Band gaps calculated for crystals that contain hafnium

Using SIESTA, the band gaps of the 10 crystals that contain hafnium collected in this table were computed with vdW-DF-C09. Before these calculations, the structures had been relaxed with PBE+D3(BJ). No calculation is involved in the mean atomic mass, which follows from the composition given by the formula.

| crystal | mean atomic mass (u) | band gap (eV) |
|---|---|---|
| ZrHfCl8 (P2) | 55.33 | 3.47 |
| Zr2Hf3S10 (C2/m) | 69.23 | 0.64 |
| HfNCl (R-3m) | 75.98 | 2.05 |
| ZrHf3Se2S6 (Cm) | 81.42 | 0.42 |
| HfPtS4 (P2/m) | 83.64 | 0.59 |
| HfSnSe2S2 (Pm) | 86.54 | 0.00 |
| HfReSeS3 (P3m1) | 89.98 | 0.00 |
| ZrHf2SiSe8 (Amm2) | 92.34 | 0.00 |
| HfTeSe (P3m1) | 128.35 | 0.00 |
| HfTe2 (P6_3mc) | 144.56 | 0.00 |

A mean band gap of 0.08 eV is found for the 5 entries that contain selenium, while the remaining entries give 1.35 eV. Crystals with a higher mean atomic mass tend to have a smaller band gap. Compared with Zr2Hf3S10, HfNCl has a higher mean atomic mass (75.98 u vs. 69.23 u) and still a larger band gap (2.05 eV vs. 0.64 eV), contrary to the trend.